The table lists mean nearest-neighbour distance and formation energy for 10 crystals of space group Imma, calculated with SevenNet-l3i5 in SevenNet 0.13.0. The mean atomic mass in the table comes from the formula of each crystal rather than from the calculations.

| crystal | mean nearest-neighbour distance (Å) | formation energy (eV/atom) | mean atomic mass (u) |
|---|---|---|---|
| YAlO3 | 1.98 | -3.2876 | 32.78 |
| BaZrO3 | 2.28 | -3.2322 | 55.31 |
| CaZrO3 | 2.16 | -3.2258 | 35.86 |
| RbTeSeO6 | 2.05 | -0.9303 | 43.11 |
| CsTeSeO6 | 2.06 | -0.9281 | 48.39 |
| KTeSeO6 | 2.04 | -0.9248 | 37.96 |
| TiMoN | 2.08 | -0.9051 | 52.61 |
| ZrFeCo | 2.59 | -0.3435 | 68.67 |
| WMoN | 2.09 | -0.1862 | 97.93 |
| CoIrMo | 2.54 | -0.0718 | 115.70 |

Of all the entries, CoIrMo reaches the highest formation energy and YAlO3 the lowest, with -0.0718 eV/atom and -3.2876 eV/atom respectively. In most pairs of crystals, the one with the higher mean atomic mass also has the higher formation energy. The comparison of BaZrO3 with KTeSeO6 runs against the tendency: the mean atomic mass of BaZrO3 is higher (55.31 u against 37.96 u), whereas its formation energy is lower (-3.2322 eV/atom against -0.9248 eV/atom). No consistent trend in formation energy appears in the series KTeSeO6 -0.9248 eV/atom, RbTeSeO6 -0.9303 eV/atom, CsTeSeO6 -0.9281 eV/atom, although only one element changes, each time to the next member of its group.